Here are minimum direct gap and effective electron mass for 8 crystals that contain hafnium. Every value was calculated with LAK, using VASP 6.6.1. Before these runs, all structures were relaxed with PBEsol.

| crystal | structure | minimum direct gap (eV) | electron mass (mₑ) |
|---|---|---|---|
| Sr2HfTiO6 | Pmm2 | 3.45 | 1.84 |
| Hf2SiGeO8 | I-4 | 5.65 | 1.48 |
| Hf2SiSnO8 | I-4m2 | 4.37 | 0.58 |
| Hf3SnO8 | Immm | 3.63 | 0.55 |
| HfSi2SnO8 | I-4 | 4.12 | 0.50 |
| Hf2Ge3O10 | C2/m | 2.41 | 0.38 |
| HfGeO4 | Cmmm | 2.46 | 0.38 |
| HfSnO4 | Pmmm | 3.00 | 0.34 |

Mostly, the crystals with a larger effective electron mass also show a larger minimum direct gap. Sr2HfTiO6 goes against this: its effective electron mass is larger than that of Hf2SiSnO8 (1.84 mₑ against 0.58 mₑ), yet its minimum direct gap is smaller, 3.45 eV against 4.37 eV. Sr2HfTiO6 has the largest effective electron mass here (1.84 mₑ), and HfSnO4 the smallest (0.34 mₑ). For the 4 entries that contain tin, the mean effective electron mass comes to 0.49 mₑ. The remaining crystals average 1.02 mₑ.